### Data on crystals of four elements: minimum direct gaps

This table collects calculated minimum direct gaps for 17 crystals of four elements, obtained with PBEsol as implemented in CP2K. Structural relaxation preceded the calculations and was done with r2SCAN. The mean atomic mass is not a result of the calculations but follows directly from the formula.

| crystal | mean atomic mass (u) | minimum direct gap (eV) |
|---|---|---|
| Sr3HfTi2O9 (P4/mmm) | 45.41 | 2.1 |
| KLaTiO4 (P4/nmm) | 41.41 | 2.5 |
| Li2ZrWO6 (R3) | 38.49 | 3.3 |
| Ba2HfTiO6 (Fm-3m) | 59.70 | 2.4 |
| NaLiTa2O6 (Amm2) | 48.78 | 3.0 |
| SrCaPt2O6 (P-6m2) | 61.39 | 1.8 |
| SrPtTeO6 (P312) | 56.25 | 2.3 |
| BaTi2SnO6 (P4/mmm) | 44.78 | 1.5 |
| Na2SrGeS4 (I-42m) | 41.81 | 2.5 |
| ScGa2InO6 (R3) | 39.52 | 2.9 |
| ZrHf2TiO8 (C222) | 52.01 | 2.9 |
| Cs2NaBiCl6 (Fm-3m) | 71.05 | 3.8 |
| LiAuH2S2 (Pm) | 45.01 | 0.7 |
| Ca2PH3O6 (P-62m) | 17.51 | 1.4 |
| Cd4SiSnO8 (P2/m) | 51.74 | 0.6 |
| MgHfAl2O6 (P-3m1) | 35.28 | 2.2 |
| Sr2HfSnO6 (Fm-3m) | 56.84 | 3.9 |

In this set of crystals, the mean atomic mass does not follow the minimum direct gap in any clear way. For minimum direct gap, the extremes are Sr2HfSnO6 with 3.9 eV and Cd4SiSnO8 with 0.6 eV.